## Comparing formation energy and maximum atomic spin moment among crystals that contain cobalt

The table below lists the calculated formation energy and maximum atomic spin moment of 9 crystals that contain cobalt, obtained with PBE in GPAW.

```
crystal     structure  formation energy (eV/atom)  max. spin moment of an atom (μB)
MnFe2CoNi8       Pmm2                     -0.0891                             3.174
Fe4Co3Pd         Cmmm                     -0.0100                             2.840
Fe6Co5Ni         Cmmm                     -0.0415                             2.794
Fe2CoNi         P-6m2                      0.0573                             2.466
CrCo2ReP2      Pmn2_1                     -0.4584                             2.110
CoIr             P4mm                      0.0532                             1.804
MnCo2Ni          P4mm                      0.0389                             1.786
Co9Cu            Amm2                      0.0382                             1.688
Co2NiIrGe2      P-4m2                     -0.0464                             1.292
```

- Of all entries, MnFe2CoNi8 shows the largest maximum atomic spin moment, 3.174 μB, and Co2NiIrGe2 the smallest, 1.292 μB.
- The maximum atomic spin moment does not follow the formation energy in any clear way across this set.
- On average, the maximum atomic spin moment comes to 2.819 μB for the 4 crystals that contain iron and to 1.736 μB for the others.